**Data brief: volume per atom and density of crystals of space group P3m1**

This brief records the volume per atom and density calculated for 16 crystals of space group P3m1. All values came from PET-OMat-S+D3(BJ) calculations run in UPET.

```
crystal	volume per atom (Å³)	density (g/cm³)
CaZn2SeS2	23.80	3.7
Hg2TeSe	32.37	7.8
AlBAs2	18.08	4.3
Al2Tl2Se3S	26.09	5.8
HgCdSe2	29.15	6.7
Zn3In2S6	21.42	4.4
Al3Ga5Se8	24.48	4.5
GaInSbAs	28.71	5.5
WMoSe3S	19.28	7.9
Ga2AgSbS5	21.81	4.5
SiSeS	19.77	3.9
ZrZnN2	12.22	6.3
Al3GaIn4Se6S2	25.81	4.6
Mo2SeS3	17.99	5.6
CaPb2I6	41.03	5.5
Al2GaP3	20.23	3.0
```

No clear relation between the density and the volume per atom appeared in this table. For each crystal, the mean atomic mass in u was divided by the volume per atom in Å³, and the quotient was multiplied by 1.6605 to express density in g/cm³. Of all entries, WMoSe3S gave the highest density (7.9 g/cm³) and Al2GaP3 the lowest (3.0 g/cm³).